**Calculated Debye temperature, minimum optical phonon frequency and bulk modulus for crystals of space group Pmm2**

Below are Debye temperature, minimum optical phonon frequency and bulk modulus of 14 crystals of space group Pmm2. We calculated them with SevenNet at the SevenNet-0 level.

```
crystal     elastic Debye temperature (K)  min. optical phonon at Γ (cm⁻¹)  bulk modulus (GPa)
K2In2TeSO2                         138.38                            12.00                31.0
YZrHf2                             122.93                            42.83                80.5
In2CuAg4Au                         136.80                            45.95                88.8
BaZr2SnO6                          415.51                            58.05               112.6
BaHf2PbO6                          393.08                            34.83               146.2
FeNi2Pt                            290.94                            83.26               148.8
Hf3NbO8                            327.07                            66.43               159.5
MnFeCo2Ni4                         382.24                           115.23               163.9
ZrTiW2Si4                          319.97                            49.25               178.3
TaNb3Co12                          284.12                            54.75               200.5
HfTiMo2N4                          477.92                            73.29               290.0
ZrHfMo2N4                          459.69                            78.51               300.9
HfMoN2                             470.69                           105.62               337.7
TaW2MoC4                           467.04                            71.61               352.8
```

Crystals with a higher bulk modulus mostly have a higher Debye temperature as well. TaNb3Co12 and BaZr2SnO6 go against this tendency. TaNb3Co12 has the higher bulk modulus (200.5 GPa against 112.6 GPa), but its Debye temperature is lower (284.12 K against 415.51 K). ZrTiW2Si4 and BaHf2PbO6 are another exception. ZrTiW2Si4 has the higher bulk modulus, with 178.3 GPa against 146.2 GPa. Yet its Debye temperature is lower, with 319.97 K against 393.08 K.